Using PBE in GPAW, the effective electron mass and maximum zone-centre phonon frequency without LO shift were calculated for 7 crystals of space group P4/mmm that contain chlorine, and the results are tabulated below. Mean atomic masses are taken from the formulae, not from the calculations.

<table>
<tr><th>crystal</th><th>mean atomic mass (u)</th><th>electron mass (mₑ)</th><th>max. phonon at Γ, no LO shift (cm⁻¹)</th></tr>
<tr><td>Li2BrCl</td><td>32</td><td>0.40</td><td>251.9</td></tr>
<tr><td>Na5ICl4</td><td>38</td><td>0.38</td><td>237.9</td></tr>
<tr><td>LiAgCl2</td><td>46</td><td>0.31</td><td>194.8</td></tr>
<tr><td>NaAgCl2</td><td>50</td><td>0.31</td><td>185.9</td></tr>
<tr><td>LiAgBrCl</td><td>58</td><td>0.28</td><td>150.8</td></tr>
<tr><td>K2BrCl</td><td>48</td><td>0.42</td><td>133.6</td></tr>
<tr><td>CsPbBr2Cl</td><td>107</td><td>0.23</td><td>103.6</td></tr>
</table>

On the whole, the mean atomic mass falls as the effective electron mass rises. For K2BrCl and Na5ICl4 the order is different: K2BrCl has the larger effective electron mass (0.42 mₑ versus 0.38 mₑ), while its mean atomic mass (48 u) is higher than that of Na5ICl4 (38 u). Values of effective electron mass range from 0.23 mₑ for CsPbBr2Cl to 0.42 mₑ for K2BrCl.